**Fermi velocity, density of states near the Fermi level and density of crystals of space group R3m**

We calculated Fermi velocity, density of states near the Fermi level and density for 10 crystals of space group R3m with PBEsol, using the unnamed code, and put the results in the table below.

```
crystal   mean Fermi velocity (×10⁵ m/s)  DOS within 0.2 eV of the Fermi level (states/eV per atom)  density (g/cm³)
CuGeAsSe                             4.4                                                      0.165             5.61
WMoC                                 5.9                                                      0.483            13.25
VWCN                                 4.6                                                      0.441            11.28
HfWSiC                               3.9                                                      0.400            11.94
ZrTiCN                               6.7                                                      0.299             6.26
NbAlC                                5.7                                                      0.209             5.86
ZrHfCN                               8.5                                                      0.240            10.18
Hf2CN                                5.3                                                      0.322            10.66
HfTiGe                               2.3                                                      0.501             8.60
ZrAs                                 3.2                                                      0.266             6.95
```

In most cases, a crystal with a higher density also has a higher density of states near the Fermi level. One exception is HfWSiC against HfTiGe: HfWSiC has the higher density (11.94 g/cm³ versus 8.60 g/cm³), but its density of states near the Fermi level is lower, 0.400 states/eV per atom versus 0.501 states/eV per atom. The 3 crystals that contain tungsten have a mean density of 12.16 g/cm³, the rest 7.73 g/cm³. Of all the crystals listed, WMoC comes out with the highest density, 13.25 g/cm³, while CuGeAsSe has the lowest, 5.61 g/cm³.